# Computed density and volume per atom in a set of crystals that contain zirconium

This table holds calculated density and volume per atom for 9 crystals that contain zirconium. The method was SevenNet-0, and the program SevenNet. The mean atomic mass in the table is not a result of the calculations. It follows directly from the chemical formula.

<table>
<tr><th>crystal</th><th>structure</th><th>density (g/cm³)</th><th>mean atomic mass (u)</th><th>volume per atom (Å³)</th></tr>
<tr><td>Lu3ZrS4</td><td>Pm-3m</td><td>8.13</td><td>93</td><td>19.007</td></tr>
<tr><td>ZrSe2</td><td>Pbcn</td><td>5.27</td><td>83</td><td>26.171</td></tr>
<tr><td>ZrGe</td><td>Pnma</td><td>7.07</td><td>82</td><td>19.231</td></tr>
<tr><td>Zr4AlGeC2</td><td>P-6m2</td><td>5.88</td><td>61</td><td>17.259</td></tr>
<tr><td>Sr2ZrSnO6</td><td>P4mm</td><td>5.54</td><td>48</td><td>14.409</td></tr>
<tr><td>BaSrZrTiO6</td><td>F-43m</td><td>5.52</td><td>46</td><td>13.835</td></tr>
<tr><td>Zr3SiO8</td><td>R-3m</td><td>5.61</td><td>36</td><td>10.592</td></tr>
<tr><td>Li2ZrTeO6</td><td>R3</td><td>4.89</td><td>33</td><td>11.160</td></tr>
<tr><td>ZrSiO4</td><td>I-4m2</td><td>4.25</td><td>31</td><td>11.942</td></tr>
</table>

- The volume per atom ranges from 10.592 Å³ for Zr3SiO8 to 26.171 Å³ for ZrSe2.
- In general, the mean atomic mass is higher where the volume per atom is larger.
- One departure from this concerns ZrSiO4 and Zr3SiO8. Although the volume per atom of ZrSiO4 is larger, at 11.942 Å³ against 10.592 Å³, its mean atomic mass is lower, at 31 u against 36 u.
- A mean volume per atom of 12.388 Å³ is found for the 5 crystals that contain oxygen, and one of 20.417 Å³ for the others.